For this report, 10 crystals that contain silicon were studied. Their density and volume per atom, as calculated with PBE in VASP 6.6.1, are shown in the table. The mean atomic mass does not come from the calculations, since it is fixed by the chemical formula.

```
crystal            mean atomic mass (u)  density (g/cm³)  volume per atom (Å³)
Ti2SiTe2 (P3m1)                   75.80              5.6                 22.55
RuSiGe3 (P4mm)                    69.41              5.8                 19.91
SiGe3 (Cmmm)                      61.49              5.5                 18.49
Ti2TaSi3 (P6/mmm)                 60.16              6.4                 15.59
Y3Si2F (P6mm)                     56.98              3.3                 28.58
Al3Si2I (Amm2)                    44.00              3.1                 23.66
Si4Ge (R-3m)                      36.99              2.9                 21.07
ZrSi7 (Fm-3m)                     35.98              3.9                 15.34
MgSi4N (Cmmm)                     25.11              2.5                 16.64
SiF (P4mm)                        23.54              2.9                 13.28
```

On the whole, the density tends to be higher where the mean atomic mass is higher. Ti2SiTe2 and Ti2TaSi3 go against this tendency. Ti2SiTe2 has the higher mean atomic mass of the two (75.80 u against 60.16 u), but its density (5.6 g/cm³) is lower than that of Ti2TaSi3 (6.4 g/cm³). Although the atoms of Ti2SiTe2 are heavier, it is the less dense of the two because they take up more room, with a volume per atom of 22.55 Å³ compared with 15.59 Å³ for Ti2TaSi3. Density is the mean atomic mass divided by the volume per atom, so the larger volume explains the result. The highest density is found for Ti2TaSi3 and the lowest for MgSi4N, with values of 6.4 g/cm³ and 2.5 g/cm³.

In general, PBE slightly overestimates volumes, which means the densities it gives are slightly too low.